Results for crystals that contain nickel: Poisson's ratio and density

For 15 crystals that contain nickel, Poisson's ratio and density were calculated with SevenNet-l3i5 in SevenNet. The table sums up what came out.

```
crystal         structure  Poisson's ratio  density (g/cm³)
MnFeNi               P3m1           0.2702             8.96
FeCo4Ni3            P-6m2           0.3261             8.93
CoNiPt               P3m1           0.3345            13.27
CoNiCu2                Cm           0.3442             9.03
Ni5Pd2Pt           P4/mmm           0.3501            11.34
ZrNi3          Cu3Au type           0.3583             8.44
TiNiGe       half-Heusler           0.3585             6.69
CoNiPtRu3            P4mm           0.3592            12.75
FeCoNi               Imm2           0.3611             8.78
ScVNi2             P4/mmm           0.3862             6.27
Ni2Pd2Si3Ge            Pm           0.3928             7.20
CoNiSn8              C222           0.4006             7.71
Co2NiPdSn4          P-3m1           0.4091             8.67
Ni2AuSn              Ama2           0.4143            11.78
GaNiAgPd               Cm           0.4231             9.55
```

There is no obvious pattern connecting Poisson's ratio with density in the table.